# Shear modulus, bulk modulus and elastic constant C33 for crystals of space group P6/mmm

For 9 crystals of space group P6/mmm, the shear modulus, bulk modulus and elastic constant C33 below were calculated with PET-OMat-S using UPET.

| crystal | shear modulus (GPa) | bulk modulus (GPa) | C33 (GPa) |
|---|---|---|---|
| Zr | 43 | 95.67 | 196 |
| MgGa6Co6 | 40 | 122.45 | 217 |
| LaPd2Si3 | 36 | 108.24 | 212 |
| Ni6MoSi6 | 103 | 193.73 | 451 |
| La2Al3Ga3Pd4 | 48 | 101.08 | 181 |
| Mg2ReB6 | 139 | 184.33 | 345 |
| NaAu2 | 21 | 66.97 | 148 |
| Ta | 38 | 185.93 | 472 |
| Mg2MoB6 | 142 | 187.44 | 305 |

Crystals with a higher bulk modulus mostly have a higher elastic constant C33. Ni6MoSi6 is an exception: its bulk modulus is higher than that of Ta (193.73 GPa against 185.93 GPa), yet its elastic constant C33 is lower (451 GPa against 472 GPa).